The table below summarises the change in volume per atom and distance to the site's neighbours of 15 point defects in crystals that contain silicon. All values were obtained from SevenNet-l3i5+D3(BJ) calculations performed in SevenNet 0.13.0.

| crystal | crystal structure | defect | change in volume (%) | mean distance to neighbours (Å) |
|---|---|---|---|---|
| Si2GeN4 | P2_1/m | 12.5% Sb | 3.9 | 1.98 |
| Ti2SiGeO8 | Immm | Er-doped, cell of 36 atoms | 3.4 | 2.14 |
| BaSi6N8 | Imm2 | S-doped, cell of 30 atoms | 3.1 | 2.11 |
| Si3Ge2SnN8 | C2 | Ga-doped, cell of 28 atoms | 2.3 | 1.92 |
| SrSi2 | P4_132 | 12.5% Ge | 1.6 | 2.47 |
| SiGe9 | I-4m2 | In-doped, cell of 50 atoms | 1.3 | 2.62 |
| Si3Ge3N8 | Pm | Ga-doped, cell of 28 atoms | 1.2 | 1.88 |
| BaAl2Si2O8 | P-3 | Ge-doped, cell of 39 atoms | 1.1 | 1.75 |
| Si3GeSn4 | Pmm2 | 8.33% As | 0.7 | 2.58 |
| SiO2 | rutile | 6.25% F | 0.6 | 1.95 |
| SiGe3 | C2/m | Mn-doped, cell of 48 atoms | 0.4 | 2.34 |
| ScTaSiGeO8 | I-4m2 | Nb-doped, cell of 48 atoms | 0.2 | 2.15 |
| SiC | P6_3mc | N-doped, cell of 48 atoms | -0.2 | 1.90 |
| In2SiGeO7 | Cm | 16.7% Mg | -1.3 | 2.12 |
| SiSe2 | Ibam | 25% Al, +1% biaxial strain in the (100) plane | -6.1 | 2.40 |

In-doped SiGe9 shows the largest distance to the site's neighbours of the set (2.62 Å). At the other end lies Ge-doped BaAl2Si2O8, with 1.75 Å. Comparison of the change in volume per atom with the distance to the site's neighbours reveals no consistent trend across these crystals. A mean distance to the site's neighbours of 1.97 Å is obtained for the 4 crystals that contain nitrogen, as opposed to 2.22 Å for the rest of the set.